## Table of longitudinal speed of sound, density and Debye temperature, crystals that contain bismuth

This entry records calculated longitudinal speed of sound, density and Debye temperature for 15 crystals that contain bismuth. All values were obtained with PET-OMat-S as implemented in UPET 0.3.1.

| crystal | structure | longitudinal speed of sound (km/s) | density (g/cm³) | elastic Debye temperature (K) |
|---|---|---|---|---|
| PtBi | CsCl type | 2.866 | 15.4 | 114.81 |
| ThBi3 | Cu3Au type | 2.614 | 11.6 | 122.24 |
| BaPtBi | P2_13 | 2.590 | 9.0 | 111.35 |
| CsBi2 | cubic Laves | 2.509 | 7.7 | 129.69 |
| ScBi | rock salt | 3.456 | 7.7 | 202.94 |
| Cr2TlBiO6 | Pmm2 | 3.859 | 7.5 | 302.75 |
| CaCuBi | half-Heusler | 3.557 | 6.9 | 225.12 |
| NaScBi2As2 | Pmm2 | 2.809 | 6.7 | 164.40 |
| Sr2GaBiO6 | Fm-3m | 5.740 | 6.6 | 447.53 |
| Al2InBi3 | P3m1 | 3.076 | 6.2 | 169.93 |
| Ga4Bi2AsP | Cm | 3.585 | 6.0 | 218.60 |
| NaBiSe2 | Fd-3m | 3.310 | 5.9 | 207.63 |
| GaIn4Bi2P3 | Imm2 | 3.470 | 5.7 | 191.76 |
| LiBiS2 | R-3m | 3.710 | 5.4 | 245.00 |
| AgBiP2Se6 | P2_1 | 2.149 | 4.8 | 124.85 |

In most cases, a crystal with a higher Debye temperature also has a higher longitudinal speed of sound. CsBi2 and PtBi run against this tendency. CsBi2 has the higher Debye temperature of the two (129.69 K against 114.81 K), yet its longitudinal speed of sound is lower (2.509 km/s against 2.866 km/s).

Another exception concerns NaBiSe2 and GaIn4Bi2P3. Of the two, NaBiSe2 has the higher Debye temperature, 207.63 K as opposed to 191.76 K. Its longitudinal speed of sound, however, is lower than that of GaIn4Bi2P3, at 3.310 km/s against 3.470 km/s. Sr2GaBiO6 shows the highest longitudinal speed of sound, 5.740 km/s, whereas AgBiP2Se6 shows the lowest, 2.149 km/s. The mean longitudinal speed of sound is 4.265 km/s among the 3 crystals that contain gallium and 3.042 km/s among those that do not.